Calculated values of Fermi velocity and density for crystals of space group C2/m

The Fermi velocity and density shown in the table for 6 crystals of space group C2/m are not measured but computed, using PBE as implemented in GPAW.

| crystal | mean Fermi velocity (×10⁵ m/s) | density (g/cm³) |
|---|---|---|
| GaIn | 13.5 | 6.5 |
| InSn | 10.1 | 6.9 |
| InCuTe2 | 5.7 | 7.1 |
| CoCu2Ag | 3.0 | 9.2 |
| Co3Pd | 3.0 | 9.6 |
| MnFeNi2 | 2.2 | 8.4 |

The density ranges from 6.5 g/cm³ for GaIn up to 9.6 g/cm³ for Co3Pd, so these two crystals mark the lowest and the highest density in the table. Crystals with a higher Fermi velocity tend to have a lower density, although this is a tendency rather than a strict rule.

Co3Pd and MnFeNi2 run against this tendency. Co3Pd has the higher Fermi velocity (3.0 ×10⁵ m/s against 2.2 ×10⁵ m/s), while its density of 9.6 g/cm³ is higher than the 8.4 g/cm³ of MnFeNi2. Among the crystals in the table, 3 contain indium. Their mean density is 6.8 g/cm³, whereas the mean for the others is 9.1 g/cm³.